Computed electron affinity and ionisation energy for films with (100) faces

Below are 12 films with (100) faces. The electron affinity and ionisation energy shown for them are r2SCAN results from VASP 6.6.1. The structures were relaxed beforehand. That was done with PBE.

| crystal | crystal structure | film | electron affinity (eV) | ionisation energy (eV) |
|---|---|---|---|---|
| NbVO5(100) | Pmn2_1 | 5.6 Å | 5.138 | 7.58 |
| AlGa2As2N(100) | I-4m2 | 7.6 Å | 4.839 | 4.90 |
| RuGeS(100) | Pmn2_1 | 7.4 Å | 4.485 | 4.57 |
| Al2SeS(100) | Pmn2_1 | 5.6 Å | 4.332 | 5.17 |
| TiPtSiGe(100) | Pmn2_1 | 3.6 Å | 4.131 | 4.15 |
| Al2GaAs3(100) | – | 8 Å, As at the surface | 4.079 | 5.53 |
| Ga5Sb2As2P(100) | Imm2 | 4.2 Å | 3.823 | 5.38 |
| CuBiTeO(100) | P4/nmm | 4.1 Å | 3.803 | 3.85 |
| ZrTiO4(100) | I-4m2 | 7.8 Å | 3.789 | 7.11 |
| SnPbSe2(100) | P4/nmm | 8.7 Å | 3.597 | 4.61 |
| TiSi(100) | Pnma | 6.5 Å | 2.917 | 2.95 |
| ScGaO3(100) | C2/m | 12.7 Å | 2.800 | 6.81 |

Now compare the ionisation energy with the electron affinity. In this table there is no clear relation between them. In the table, NbVO5(100) has the largest electron affinity. That value is 5.138 eV. At the other end sits ScGaO3(100), with 2.800 eV.